## Effective electron mass and maximum zone-centre phonon frequency without LO shift across crystals that contain chlorine

The table below lists 15 crystals that contain chlorine with their effective electron mass and maximum zone-centre phonon frequency without LO shift, all calculated with PBEsol in Quantum ESPRESSO 7.5.

| crystal | electron mass (mₑ) | max. phonon at Γ, no LO shift (cm⁻¹) |
|---|---|---|
| Cs2TiCl6 (Fm-3m) | 2.49 | 325.41 |
| Li5PS4Cl2 (Amm2) | 1.22 | 540.88 |
| K2PdCl4 (P4/mmm) | 0.99 | 335.92 |
| Pb2ClF3 (R3m) | 0.81 | 297.42 |
| LiClO4 (P4_2/nmc) | 0.72 | 1137.68 |
| Cs2SeCl6 (Fm-3m) | 0.62 | 275.97 |
| Cs2GeCl6 (Fm-3m) | 0.62 | 296.01 |
| Na2HCl (R-3m) | 0.52 | 650.91 |
| KTlCl2 (P-3m1) | 0.43 | 157.92 |
| CsAgClF (P4/mmm) | 0.43 | 325.38 |
| Cs3RbCl4 (Im-3m) | 0.38 | 124.34 |
| Cs2BrCl (R-3m) | 0.38 | 112.58 |
| MgCl2 (rutile) | 0.36 | 314.82 |
| Cs2BrCl (P4/mmm) | 0.31 | 93.97 |
| CuCl (zinc blende) | 0.20 | 168.88 |

For the effective electron mass, the two extremes are Cs2TiCl6, at 2.49 mₑ, and CuCl, at 0.20 mₑ. Crystals with a higher maximum zone-centre phonon frequency without LO shift mostly have a larger effective electron mass as well, although this is a tendency rather than a strict rule.

An exception appears with LiClO4 and Cs2TiCl6. The effective electron mass of LiClO4 is smaller (0.72 mₑ, against 2.49 mₑ for Cs2TiCl6), even though LiClO4 has the higher maximum zone-centre phonon frequency without LO shift (1137.68 cm⁻¹, against 325.41 cm⁻¹). A similar case involves Na2HCl and Pb2ClF3. Comparing the two, Na2HCl has the higher maximum zone-centre phonon frequency without LO shift at 650.91 cm⁻¹, whereas Pb2ClF3 has 297.42 cm⁻¹. Even so, the effective electron mass of Na2HCl is smaller than that of Pb2ClF3, 0.52 mₑ against 0.81 mₑ. Cs2TiCl6 and CsAgClF have nearly the same maximum zone-centre phonon frequency without LO shift (325.41 cm⁻¹ and 325.38 cm⁻¹), yet their values of effective electron mass differ clearly: 2.49 mₑ against 0.43 mₑ.